**Band gap, surface energy, ionisation energy and electron affinity of films that contain tungsten**

The band gap, surface energy, ionisation energy and electron affinity shown below for 9 films that contain tungsten were calculated with r2SCAN, with every run done in the unnamed plane-wave code.

| crystal | crystal structure | film | band gap (eV) | surface energy (J/m²) | ionisation energy (eV) | electron affinity (eV) |
|---|---|---|---|---|---|---|
| In2WO6(001) | P4_2/mnm | 9.6 Å | 2.05 | 1.36 | 5.16 | 3.115 |
| MgWO4(010) | P2/c | 11.5 Å | 4.01 | 0.66 | 7.31 | 3.297 |
| WPbO4(001) | I4_1/a | 14.9 Å | 3.56 | 0.36 | 7.40 | 3.840 |
| AlWO4(110) | C2/m | 9.7 Å | 1.32 | 1.62 | 5.56 | 4.237 |
| SrW2O6(010) | C2/m | 17.6 Å | 1.67 | 1.01 | 6.23 | 4.564 |
| WSiO4(100) | Cmmm | 6.4 Å | 0.30 | 1.21 | 5.04 | 4.739 |
| TiWO5(100) | Pmn2_1 | 9.4 Å | 1.51 | 0.85 | 6.84 | 5.333 |
| RuWO4(001) | P-42_1m | 17.0 Å | 0.28 | 1.79 | 5.74 | 5.458 |
| NiWO4(110) | P2/c | 7.1 Å | 1.61 | 0.95 | 7.72 | 6.114 |

On the whole, the larger the band gap, the lower the surface energy. The rule does not hold for every pair. Although In2WO6(001) has the larger band gap (2.05 eV, compared with 1.51 eV for TiWO5(100)), its surface energy of 1.36 J/m² is higher than the 0.85 J/m² of TiWO5(100). At the two ends of the band gap range stand MgWO4(010), at the top with 4.01 eV, and RuWO4(001), at the bottom with 0.28 eV.